This table holds calculated values for 9 point defects in crystals that contain arsenic. It gives their outward shift of the neighbours and defect formation energy. PET-MAD-S 1.6 in UPET was used.

```
crystal     crystal structure                                                               defect  mean outward shift of neighbours (Å)  defect formation energy (eV)
Na2Re2AsP                P4mm  Re vacancy, +3% biaxial strain in the (001) plane, cell of 23 atoms                                -0.036                          -0.3
Sr2Sc2As2C              P-6m2                                          C vacancy, cell of 27 atoms                                 0.328                           0.0
In6As5P                  P3m1                     P-on-As antisite (site 2 of 5), cell of 36 atoms                                -0.059                           0.0
AlGaInAs3                P3m1                                  In-on-Al antisite, cell of 24 atoms                                 0.126                           0.5
AlInSbAs                  R3m                                  Sb-on-Al antisite, cell of 28 atoms                                 0.171                           0.5
Cd2AsP3                    C2                            P vacancy (next to 2 P), cell of 23 atoms                                -0.588                           1.7
AlGa5As6                   Cm                    As-on-Ga antisite (site 3 of 5), cell of 24 atoms                                 0.090                           2.2
In2SbAs                 P-4m2                                         Sb vacancy, cell of 31 atoms                                -0.193                           2.5
Ca2Be4As3P                 Cm                                          P vacancy, cell of 49 atoms                                 0.015                           4.0
```

There is no clear link between the outward shift of the neighbours and the defect formation energy here. Defect energies here are for neutral defects. Atoms come from or go to the pure elements.